## A computational survey of gap between filled and empty levels and maximum atomic spin moment in point defects in crystals that contain sulfur

Using r2SCAN+rVV10 within the unnamed code, we calculated the gap between filled and empty levels and maximum atomic spin moment of 12 point defects in crystals that contain sulfur. The results are collected in the table. Prior to these calculations, all structures had been relaxed using r2SCAN.

| crystal | crystal structure | defect | gap between filled and empty levels (eV) | max. spin moment of an atom (μB) |
|---|---|---|---|---|
| Ag2SO3 | P2_1/c | Bi-doped, cell of 48 atoms | 0.092 | 0.2 |
| Cu2AgPS4 | Pmn2_1 | Pb-doped, cell of 32 atoms | 0.374 | 0.2 |
| KBiS2 | R-3m | Bi-on-S antisite, cell of 28 atoms | 0.000 | 0.2 |
| Na2H6SeSO10 | P1 | Hg-doped, cell of 40 atoms | 0.557 | 0.3 |
| Tl3SbS3 | R3m | P-doped, cell of 28 atoms | 0.053 | 0.3 |
| CuSbS2 | Pnma | Ru-doped, cell of 32 atoms | 0.139 | 0.6 |
| RuS2 | Pnnm | Mn-doped, cell of 24 atoms | 0.617 | 1.2 |
| SnS | Pnma | Ni-doped, cell of 32 atoms | 0.326 | 1.3 |
| FePS | P2_1/c | Mn-doped, cell of 36 atoms | 0.436 | 1.4 |
| NaCrS2 | R-3m | P-doped, cell of 28 atoms | 0.442 | 2.8 |
| TaCr3Ag2S8 | R-3m | S vacancy (next to 1 Ag and 3 Cr), cell of 27 atoms | 0.584 | 2.9 |
| Rb2MnS2 | Ibam | S vacancy, cell of 29 atoms | 0.899 | 4.2 |

Of all entries, the S vacancy in Rb2MnS2 shows the largest gap between filled and empty levels, 0.899 eV, whereas the gap between filled and empty levels of the Bi-on-S antisite in KBiS2, 0.000 eV, is the smallest. The maximum atomic spin moment generally follows the gap between filled and empty levels, being larger in crystals whose gap between filled and empty levels is larger.

One departure from the trend concerns Hg-doped Na2H6SeSO10 and Ni-doped SnS: the gap between filled and empty levels of Hg-doped Na2H6SeSO10 is larger (0.557 eV versus 0.326 eV), yet its maximum atomic spin moment (0.3 μB) is smaller than that of Ni-doped SnS (1.3 μB). Similarly, Mn-doped RuS2 and P-doped NaCrS2 depart from the trend: although the gap between filled and empty levels of Mn-doped RuS2 is larger (0.617 eV compared with 0.442 eV), its maximum atomic spin moment is smaller (1.2 μB versus 2.8 μB).